The table below gives calculated values of the defect formation energy, maximum shift of a host atom and outward shift of the neighbours for 20 molybdenum vacancies. All calculations used PET-OMAD-S as implemented in UPET 0.3.1.

```
crystal    crystal structure                                                                  defect  defect formation energy (eV)  max. shift of a host atom (Å)  mean outward shift of neighbours (Å)
WMo2Si6                 C222                                            Mo vacancy, cell of 35 atoms                           3.1                           0.10                                 −0.07
ReMo                    R-3m                                            Mo vacancy, cell of 31 atoms                           2.6                           0.08                                 −0.05
WMoSi4                  C2/m                                            Mo vacancy, cell of 35 atoms                           3.9                           0.06                                 −0.04
Ru3Mo               P6_3/mmc                                            Mo vacancy, cell of 23 atoms                           4.0                           0.06                                 −0.03
W7Mo                    C2/m                                            Mo vacancy, cell of 31 atoms                           3.4                           0.03                                 −0.03
Al2Mo                 P4/mmm  Mo vacancy, +0.75% biaxial strain in the (001) plane, cell of 47 atoms                           1.6                           0.08                                 −0.03
Mo                       bcc                                            Mo vacancy, cell of 53 atoms                           3.0                           0.03                                 −0.03
WMo                   P4/mmm  Mo vacancy, +0.75% biaxial strain in the (001) plane, cell of 31 atoms                           3.5                           0.04                                 −0.03
WMo3                    R-3m                                            Mo vacancy, cell of 31 atoms                           3.2                           0.03                                 −0.03
Nb3Mo13                Pm-3m                              Mo vacancy (site 1 of 4), cell of 31 atoms                           3.4                           0.03                                 −0.03
MoSiGe                  I4mm                                            Mo vacancy, cell of 26 atoms                           3.2                           0.11                                 −0.02
Al5Mo                   R-3c                                            Mo vacancy, cell of 47 atoms                           1.6                           0.09                                  0.00
CrMoCN                 P-6m2                                            Mo vacancy, cell of 31 atoms                           3.1                           0.07                                  0.00
AlMo3                  Pm-3n                                            Mo vacancy, cell of 31 atoms                           3.4                           0.08                                  0.00
WMo7N8                    Cm                              Mo vacancy (site 4 of 5), cell of 31 atoms                           1.4                           0.13                                  0.00
NbAl10Mo                 R-3                                            Mo vacancy, cell of 47 atoms                           3.0                           0.10                                  0.01
TaNbMo2C2               P3m1                              Mo vacancy (site 2 of 2), cell of 23 atoms                           4.0                           0.06                                  0.01
MoN                 P6_3/mmc                              Mo vacancy (site 1 of 2), cell of 31 atoms                          −0.5                           0.18                                  0.03
MoSi3C4                 P3m1                                            Mo vacancy, cell of 31 atoms                           2.9                           0.11                                  0.09
MoSiC2                 P-4m2                                            Mo vacancy, cell of 31 atoms                           1.9                           0.21                                  0.18
```

The 3 crystals that contain nitrogen have a mean defect formation energy of 1.3 eV, compared with 3.0 eV for the rest. A higher defect formation energy mostly goes together with a smaller maximum shift of a host atom. One departure from this trend involves the Mo vacancy in AlMo3 and the Mo vacancy in Mo: although the defect formation energy of the Mo vacancy in AlMo3 is higher (3.4 eV versus 3.0 eV), its maximum shift of a host atom, 0.08 Å, is larger than that of the Mo vacancy in Mo, 0.03 Å. Defect energies are reported for neutral defects, with atoms exchanged with the pure elements.